Results for films that contain carbon: work function and density of states near the Fermi level

This table collects calculated values of work function and density of states near the Fermi level for 8 films that contain carbon. The calculations used PBEsol as implemented in GPAW. The crystal structures had been relaxed beforehand with a different method, PBE.

```
crystal          crystal structure                     film  work function (eV)  DOS within 0.2 eV of the Fermi level (states/eV per atom)
Si2GeC(11-20)                  R3m                    6.8 Å               4.521                                                      0.282
Si2Ge3Sn2C(010)                 Cm                    7.8 Å               4.274                                                      0.336
NbSiC2(11-20)                 P3m1                    6.4 Å               4.072                                                      0.326
Hf2TiC3(110)                     –  10 Å, Ti at the surface               4.051                                                      0.312
TaC(11-20)                P6_3/mmc                    5.6 Å               4.129                                                      0.417
Hf4CN(100)                    Cmmm                    7.6 Å               3.689                                                      0.834
Zr3Ti2C5(001)                    –  12 Å, Ti at the surface               4.942                                                      0.191
HfTiC2(10-10)                 R-3m                    5.5 Å               4.027                                                      0.622
```

The work function ranges from 3.689 eV for Hf4CN(100) to 4.942 eV for Zr3Ti2C5(001). The work function and the density of states near the Fermi level broadly run in opposite directions. Si2Ge3Sn2C(010) and Hf2TiC3(110) form an exception. The work function of Si2Ge3Sn2C(010) (4.274 eV) is larger than that of Hf2TiC3(110) (4.051 eV). Even so, the density of states near the Fermi level of Si2Ge3Sn2C(010) (0.336 states/eV per atom) is higher than that of Hf2TiC3(110) (0.312 states/eV per atom). Hf2TiC3(110) and HfTiC2(10-10) have nearly the same work function, 4.051 eV and 4.027 eV. Their densities of states near the Fermi level differ clearly, at 0.312 states/eV per atom and 0.622 states/eV per atom.